Calculated maximum atomic spin moment and maximum gap near the Fermi level of point defects in crystals that contain nitrogen

VASP calculations with AM05 give the maximum atomic spin moment and maximum gap near the Fermi level listed here for 12 point defects in crystals that contain nitrogen. Structures had been relaxed with PBE before these calculations.

| crystal | crystal structure | defect | max. spin moment of an atom (μB) | max. gap near the Fermi level (eV) |
|---|---|---|---|---|
| Ga2InN3 | P6_3mc | Fe-doped, cell of 36 atoms | 3.74 | 0.339 |
| HfGe5N8 | Pm | C-doped, cell of 28 atoms | 0.38 | 0.350 |
| Ge3N4 | I-43d | C-doped, cell of 28 atoms | 0.36 | 0.599 |
| ScAl2InN4 | Pm | Ge-doped, cell of 32 atoms | 0.26 | 0.814 |
| Si3GeSn2N8 | Pm | Sn vacancy (site 2 of 2), cell of 27 atoms | 0.57 | 1.016 |
| NaH2N | Fddd | C-doped, cell of 32 atoms | 0.39 | 1.208 |
| Mg3BN3 | P6_3/mmc | Zn-doped, cell of 56 atoms | 0.10 | 1.498 |
| SiGe5N8 | Pm | C-doped, cell of 28 atoms | 0.37 | 1.538 |
| Si2GeN4 | P1 | Sb-doped, cell of 28 atoms | 0.22 | 1.961 |
| BaSi6N8 | Imm2 | C-doped, cell of 30 atoms | 0.33 | 2.100 |
| Si5Ge7N16 | P1 | C-doped, cell of 28 atoms | 0.37 | 2.145 |
| Si5GeN8 | Pm | N interstitial, cell of 29 atoms | 0.54 | 2.311 |

Between the maximum gap near the Fermi level and the maximum atomic spin moment of these crystals no clear connection appears.